The following table gives calculated volume per atom and shear modulus for 8 crystals of space group Pm. The calculations used PET-OMat-S+D3(BJ) and were carried out with UPET.

\begin{tabular}{lrr}
\hline
crystal & volume per atom (Å³) & shear modulus (GPa) \\
\hline
MgCdHg2SeS3 & 25.6 & 16 \\
Mg2PbIBr5 & 30.3 & 9 \\
TiSn3Se5S3 & 23.5 & 19 \\
GaInTeSe & 29.6 & 14 \\
Mg3HgSeS3 & 23.9 & 16 \\
BiSb3Te6 & 32.4 & 16 \\
W3MoTe4Se4 & 22.4 & 30 \\
Mn2Cd4Te3Se3 & 30.1 & 12 \\
\hline
\end{tabular}

Across the table, the volume per atom mostly falls as the shear modulus rises, though not in every case. The tendency does not hold for BiSb3Te6 and GaInTeSe. Although the shear modulus of BiSb3Te6 is higher (16 GPa compared with 14 GPa), its volume per atom, 32.4 Å³, is larger than that of GaInTeSe, 29.6 Å³. Within the table, the volume per atom is largest for BiSb3Te6, at 32.4 Å³, and smallest for W3MoTe4Se4, at 22.4 Å³.